So what we're looking at is work function, density of states near the Fermi level, surface energy and maximum atomic spin moment for 7 films with (001) faces, all calculated with PBEsol in VASP.

| crystal | crystal structure | film | work function (eV) | DOS within 0.2 eV of the Fermi level (states/eV per atom) | surface energy (J/m²) | max. spin moment of an atom (μB) |
|---|---|---|---|---|---|---|
| FeCo5(001) | P2/m | 6.0 Å | 5.1 | 1.1 | 2.501 | 2.46 |
| Co2Ni3(001) | Immm | 6.1 Å | 4.4 | 1.1 | 2.917 | 1.89 |
| FeNi2(001) | P2/m | 18.1 Å | 5.1 | 1.0 | 2.483 | 2.82 |
| MnCoSi(001) | Pnma | 6.8 Å | 4.4 | 0.9 | 2.677 | 3.37 |
| Al3Fe2(001) | I4/mmm | 21.4 Å | 3.3 | 0.9 | 1.261 | 0.07 |
| GaMo4Se8(001) | F-43m | 10.1 Å | 4.9 | 0.4 | 0.442 | 0.15 |
| HfVO4(001) | P2_1/c | 10.2 Å | 4.3 | 0.4 | 1.132 | 1.44 |

Among these crystals, Co2Ni3(001) has the highest surface energy, 2.917 J/m², while GaMo4Se8(001) has the lowest, 0.442 J/m². There's a tendency here. Where the surface energy is higher, the density of states near the Fermi level is usually higher as well. If you compare MnCoSi(001) with FeNi2(001), it goes against the trend. MnCoSi(001) has the higher surface energy (2.677 J/m² against 2.483 J/m²), and still its density of states near the Fermi level (0.9 states/eV per atom) is lower than that of FeNi2(001) (1.0 states/eV per atom). The 3 crystals that contain cobalt have a mean surface energy of 2.698 J/m², and the rest have one of 1.329 J/m².